### Crystals of space group C222 and their calculated density and volume per atom

Table 1 gives calculated values of density and volume per atom for 8 crystals of space group C222. The calculations used PET-OMAD-S and were run in UPET 0.3.1. The mean atomic mass is not a calculated result. It follows directly from the chemical formula.

```json
[
  {"crystal": "Al6AsP5", "density (g/cm³)": 2.601, "volume per atom (Å³)": 20.84, "mean atomic mass (u)": 32.6},
  {"crystal": "ZrSi2O6", "density (g/cm³)": 2.623, "volume per atom (Å³)": 17.12, "mean atomic mass (u)": 27.0},
  {"crystal": "SrCa3Si8", "density (g/cm³)": 2.921, "volume per atom (Å³)": 20.49, "mean atomic mass (u)": 36.0},
  {"crystal": "HfSi2O6", "density (g/cm³)": 3.604, "volume per atom (Å³)": 16.93, "mean atomic mass (u)": 36.7},
  {"crystal": "Sn2Se6C", "density (g/cm³)": 4.051, "volume per atom (Å³)": 32.94, "mean atomic mass (u)": 80.4},
  {"crystal": "Cr2MoSi6", "density (g/cm³)": 5.577, "volume per atom (Å³)": 12.19, "mean atomic mass (u)": 40.9},
  {"crystal": "Mg3Cu5", "density (g/cm³)": 5.864, "volume per atom (Å³)": 13.83, "mean atomic mass (u)": 48.8},
  {"crystal": "Ti2WSi6", "density (g/cm³)": 6.093, "volume per atom (Å³)": 13.57, "mean atomic mass (u)": 49.8}
]
```

Sn2Se6C shows the largest volume per atom in the table, with 32.94 Å³. Cr2MoSi6 lies at the other end, with 12.19 Å³. Where the volume per atom is larger, the density is usually lower. The trend does not hold for Sn2Se6C relative to ZrSi2O6. The volume per atom is larger for Sn2Se6C (32.94 Å³) than for ZrSi2O6 (17.12 Å³). The density of Sn2Se6C (4.051 g/cm³) is nonetheless higher than that of ZrSi2O6 (2.623 g/cm³). Density equals mean atomic mass divided by volume per atom. For Sn2Se6C the mean atomic mass is 80.4 u, compared with 27.0 u for ZrSi2O6. This heavier mass outweighs the larger volume per atom of Sn2Se6C. Sn2Se6C is therefore the denser crystal. Crystals that contain silicon number 5 in this table. Their mean volume per atom is 16.06 Å³, compared with 22.54 Å³ for the others.